Results for films that contain titanium: mean nearest-neighbour distance, density of states near the Fermi level and net spin moment per atom

Here we report calculated mean nearest-neighbour distance, density of states near the Fermi level and net spin moment per atom for 6 films that contain titanium. All values come from PBE calculations run in the unnamed code.

| crystal | crystal structure | film | mean nearest-neighbour distance (Å) | DOS within 0.2 eV of the Fermi level (states/eV per atom) | net moment per atom (μB) |
|---|---|---|---|---|---|
| TiVO4(010) | Cmmm | 9.9 Å | 1.891 | 0.34 | 0.17 |
| TiAl5Co(001) | – | 13 Å, Ti at the surface | 2.548 | 0.61 | 0.04 |
| Ti3BSe2(001) | – | 9 Å, B at the surface | 2.415 | 0.73 | 0.09 |
| TiAl2CoPt2(010) | Amm2 | 5.8 Å | 2.495 | 0.75 | 0.08 |
| Ti3Ag2PdGe3(10-10) | – | 12 Å, Pd at the surface | 2.565 | 0.77 | 0.14 |
| TiAgGe(10-10) | – | 12 Å, Ag at the surface | 2.609 | 0.81 | 0.13 |

The density of states near the Fermi level and the mean nearest-neighbour distance largely go together in this set: a higher density of states near the Fermi level usually comes with a larger mean nearest-neighbour distance. The trend does not hold for Ti3BSe2(001) and TiAl5Co(001). Although the density of states near the Fermi level of Ti3BSe2(001) is higher (0.73 states/eV per atom versus 0.61 states/eV per atom), its mean nearest-neighbour distance (2.415 Å) is smaller than that of TiAl5Co(001) (2.548 Å). TiAgGe(10-10) has the largest mean nearest-neighbour distance in the table, at 2.609 Å, and TiVO4(010) has the smallest mean nearest-neighbour distance, at 1.891 Å.